Calculated density and mean nearest-neighbour distance of crystals of space group P4/nmm that contain bismuth

This table contains density and mean nearest-neighbour distance of 15 crystals of space group P4/nmm that contain bismuth. The values come from PBE calculations run in VASP. Mean atomic masses are derived from the formulas, not from the calculations.

| crystal | mean atomic mass (u) | density (g/cm³) | mean nearest-neighbour distance (Å) |
|---|---|---|---|
| BaNaZrBiO6 | 55.65 | 6.213 | 2.254 |
| CuBiSeO | 91.87 | 8.576 | 2.440 |
| YFeBiO | 92.43 | 7.832 | 2.484 |
| CuBiTeO | 104.03 | 8.611 | 2.522 |
| Bi4TeSO4 | 105.96 | 8.995 | 2.547 |
| LaFeBiO | 104.93 | 8.119 | 2.557 |
| BiClO | 86.81 | 7.053 | 2.590 |
| BiHS | 80.68 | 7.810 | 2.595 |
| LiBeBi | 74.98 | 6.483 | 2.716 |
| Bi2Te2O | 137.83 | 7.831 | 2.751 |
| BaZnBiF | 107.67 | 6.936 | 2.777 |
| Pt2Bi | 199.71 | 16.540 | 2.830 |
| GaBi | 139.35 | 8.412 | 2.979 |
| LiLaBi2 | 140.95 | 8.162 | 3.102 |
| Bi | 208.98 | 9.867 | 3.267 |

A higher mean atomic mass mostly goes with a larger mean nearest-neighbour distance in this table. Compared with LiBeBi, CuBiTeO has a higher mean atomic mass (104.03 u against 74.98 u) but a smaller mean nearest-neighbour distance (2.522 Å against 2.716 Å), contrary to the tendency.